## Density, formation energy and volume per atom for crystals of two elements

Here we look at 6 crystals of two elements. For each one, the table gives the density, formation energy and volume per atom, calculated with PET-OMat-S using UPET.

```
crystal	structure	density (g/cm³)	formation energy (eV/atom)	volume per atom (Å³)
TaC	P3m1	11.337	-0.10	14.1
MnCo	WC type	9.111	0.02	10.4
InBi	R-3m	8.828	0.06	30.5
Fe2P	P-62m	7.208	-0.48	11.0
VN	P6_3/mmc	6.236	-1.16	8.6
Li3La	Fm-3m	2.565	0.19	25.8
```

- The volume per atom runs from 8.6 Å³ for VN up to 30.5 Å³ for InBi.
- There is a tendency here: a larger volume per atom usually goes along with a higher formation energy.
- Here is one case that does not fit: the volume per atom is 14.1 Å³ for TaC and 10.4 Å³ for MnCo, while the formation energy is −0.10 eV/atom for TaC and 0.02 eV/atom for MnCo, so TaC has the lower formation energy of the two.